**Calculated electron affinity, band gap and ionisation energy for films with (110) faces**

This table lists the electron affinity, band gap and ionisation energy of 8 films with (110) faces. The values were calculated with SCAN in VASP. The structures used here come from an earlier relaxation with r2SCAN.

| crystal | crystal structure | film | electron affinity (eV) | band gap (eV) | ionisation energy (eV) |
|---|---|---|---|---|---|
| SiGeO4(110) | C222_1 | 15.0 Å | 3.7 | 4.95 | 8.636 |
| TiO2(110) | rutile | 13.0 Å | 5.3 | 2.40 | 7.752 |
| SiO2(110) | C222_1 | 13.2 Å | 4.3 | 2.28 | 6.590 |
| CdSnAs2(110) | I-42d | 8.6 Å | 4.3 | 0.78 | 5.125 |
| GaAs(110) | zinc blende | 16.0 Å | 4.0 | 1.09 | 5.070 |
| ZnSnAs2(110) | I-42d | 8.3 Å | 4.5 | 0.59 | 5.056 |
| ZrCoBi(110) | half-Heusler | 8.8 Å | 3.9 | 0.35 | 4.196 |
| YN(110) | rock salt | 10.3 Å | 2.0 | 0.92 | 2.966 |

The table spans values of the band gap from 0.35 eV to 4.95 eV. The top value is found for SiGeO4(110). The bottom value is found for ZrCoBi(110). Crystals with a higher ionisation energy tend to have a larger band gap as well. This is a general trend and not a strict rule. One exception can be seen when ZnSnAs2(110) is compared with YN(110). ZnSnAs2(110) has the higher ionisation energy, 5.056 eV against 2.966 eV. But its band gap is smaller, 0.59 eV against 0.92 eV. I split the table into two groups. The 3 crystals that contain oxygen have a mean band gap of 3.21 eV. For the rest, the mean is 0.75 eV.